The table lists the minimum direct gap, formation energy and mean nearest-neighbour distance of 11 crystals that contain indium, as calculated with r2SCAN in VASP. The mean atomic mass column follows directly from the formula, not from the calculations.

```
crystal              minimum direct gap (eV)  formation energy (eV/atom)  mean atomic mass (u)  mean nearest-neighbour distance (Å)
AlGaIn4Sb6 (Pm)                          0.2                      -0.232                 107.2                                2.741
InTlAg2S4 (I-4)                          0.2                      -0.402                  82.9                                2.511
ZnInAgTe3 (Cm)                           0.5                      -0.424                 111.8                                2.688
Al3Ga2In2P7 (I-4m2)                      1.9                      -0.559                  47.6                                2.397
Al2InAsP2 (Imm2)                         1.5                      -0.590                  50.9                                2.414
LiIn5Se8 (F-43m)                         0.3                      -0.785                  86.6                                2.626
ScAl3In4N8 (Pm)                          1.4                      -0.829                  43.6                                1.987
YScIn2N4 (P4mm)                          1.1                      -1.003                  52.4                                2.271
GaInCu2O4 (P-3m1)                        1.5                      -1.390                  47.0                                1.908
Sc4InN5 (C2/m)                           1.7                      -1.742                  36.5                                2.232
Ba2NbInO6 (P4/mmm)                       1.8                      -2.886                  57.8                                2.184
```

Where the minimum direct gap is larger, the mean atomic mass is usually lower. This does not hold for Ba2NbInO6 and ScAl3In4N8. The minimum direct gap of Ba2NbInO6 is larger, 1.8 eV against 1.4 eV, while its mean atomic mass is higher, 57.8 u against 43.6 u.